Computed effective electron mass, band gap and effective hole mass, crystals of four elements

The table lists the effective electron mass, band gap and effective hole mass of 10 crystals of four elements, calculated with AM05 in VASP. The calculations start from structures that had already been relaxed with PBE. Mean atomic masses are taken from the formulas, not from the calculations.

| crystal | structure | electron mass (mₑ) | mean atomic mass (u) | band gap (eV) | hole mass (mₑ) |
|---|---|---|---|---|---|
| ScPb2SbO6 | Imm2 | 0.374 | 68 | 2.8 | 0.736 |
| GaAgSeS | C2 | 0.080 | 72 | 0.5 | 0.219 |
| Sr3ZrSn2O9 | P-3m1 | 0.326 | 49 | 2.8 | 1.151 |
| GaAgSeS | Pc | 0.081 | 72 | 0.4 | 0.197 |
| LuYAl2O6 | P-3m1 | 0.381 | 41 | 3.5 | 1.229 |
| BaCuAgO2 | C2/c | 1.135 | 68 | 1.7 | 0.877 |
| Mg3ZnCd2O6 | C2/m | 0.223 | 38 | 1.4 | 1.473 |
| SiGe2SnO8 | P-1 | 0.241 | 35 | 1.5 | 1.373 |
| Lu2Si3N4O3 | P-42_1m | 0.472 | 45 | 2.6 | 1.605 |
| Cs2CdSnI6 | P4/m | 0.355 | 126 | 0.7 | 0.311 |

No crystal in the table exceeds the effective electron mass of BaCuAgO2, 1.135 mₑ, and none falls below that of GaAgSeS (C2), 0.080 mₑ. Most crystals with a larger band gap also have a larger effective electron mass, with some exceptions. The trend does not always hold. ScPb2SbO6 has a larger band gap than BaCuAgO2 (2.8 eV against 1.7 eV), yet its effective electron mass is smaller: 0.374 mₑ compared with 1.135 mₑ. The tendency likewise fails for SiGe2SnO8 and Cs2CdSnI6. With 1.5 eV against 0.7 eV, SiGe2SnO8 has the larger band gap, while its effective electron mass (0.241 mₑ) is smaller than that of Cs2CdSnI6 (0.355 mₑ). Crystals that contain oxygen, 7 in number, average 0.450 mₑ in effective electron mass, compared with 0.172 mₑ for the rest. AM05 tends to give band gaps below the measured values.